The table lists the density of states near the Fermi level, Fermi velocity and volume per atom of 6 crystals of space group P6/mmm, calculated with PBE+D3(BJ) in VASP. Unlike the other values, the mean atomic mass was not calculated but taken from the formula.

\begin{tabular}{lrrrr}
\hline
crystal & mean atomic mass (u) & DOS within 0.2 eV of the Fermi level (states/eV per atom) & mean Fermi velocity (×10⁵ m/s) & volume per atom (Å³) \\
\hline
NaZn2 & 51.25 & 0.31 & 10.087 & 17.83 \\
BaSi2 & 64.50 & 0.58 & 5.548 & 24.11 \\
LiCu2 & 44.68 & 0.28 & 9.986 & 12.02 \\
LiZn2 & 45.90 & 0.26 & 10.072 & 14.16 \\
MgCu2 & 50.47 & 0.34 & 10.282 & 13.70 \\
LaCu2 & 88.67 & 0.63 & 5.274 & 19.82 \\
\hline
\end{tabular}

For BaSi2, a volume per atom of 24.11 Å³ is obtained, the largest in the table. The smallest, 12.02 Å³, is obtained for LiCu2. A general tendency is seen: as the mean atomic mass becomes higher, the volume per atom mostly becomes larger too. The tendency does not hold for MgCu2 compared with LiZn2. With mean atomic mass values of 50.47 u and 45.90 u, their volumes per atom are 13.70 Å³ and 14.16 Å³, so the volume per atom of MgCu2 is smaller.